Calculation setup: EAM, code LAMMPS 22 Jul 2025. The table gives mean nearest-neighbour distance and surface energy for 19 films with (110) faces.

| crystal | crystal structure | film | mean nearest-neighbour distance (Å) | surface energy (J/m²) |
|---|---|---|---|---|
| Fe2CoNi(110) | P4/mmm | 8.2 Å | 2.44 | 1.664 |
| Fe2CoCu(110) | Pmmm | 4.2 Å | 2.47 | 1.499 |
| Ni2Pt(110) | I4/mmm | 5.6 Å | 2.49 | 2.369 |
| CoNi2Cu(110) | P4mm | 3.5 Å | 2.49 | 1.871 |
| NiCu2(110) | Immm | 10.2 Å | 2.50 | 2.316 |
| NiCu3(110) | Pmmm | 8.2 Å | 2.50 | 2.186 |
| NiCu5(110) | P4/mmm | 5.3 Å | 2.53 | 2.210 |
| Ni2PdPt(110) | Pmmm | 8.7 Å | 2.54 | 1.960 |
| NiPt(110) | P4/mmm | 9.5 Å | 2.57 | 2.484 |
| AlCu(110) | P4/mmm | 6.0 Å | 2.58 | 1.259 |
| PdPt2(110) | I4/mmm | 5.9 Å | 2.68 | 2.066 |
| W2Mo5(110) | C2/m | 13.0 Å | 2.70 | 2.515 |
| TaWMo(110) | I4mm | 9.0 Å | 2.73 | 2.233 |
| TaW(110) | CsCl type | 4.6 Å | 2.75 | 2.175 |
| TaMo(110) | CsCl type | 13.6 Å | 2.76 | 2.157 |
| Nb(110) | bcc | 13.9 Å | 2.80 | 2.040 |
| Al(110) | fcc | 5.7 Å | 2.80 | 1.036 |
| Ta8Au(110) | I4/mmm | 20.4 Å | 2.83 | 2.132 |
| Ag(110) | fcc | 13.2 Å | 2.84 | 1.017 |

Of all entries, W2Mo5(110) has the highest surface energy, at 2.515 J/m². Ag(110) has the lowest, at 1.017 J/m². In this set, mean nearest-neighbour distance does not follow surface energy in any clear way. For the 3 entries that contain tungsten, the average surface energy comes to 2.308 J/m², and for the remainder to 1.892 J/m².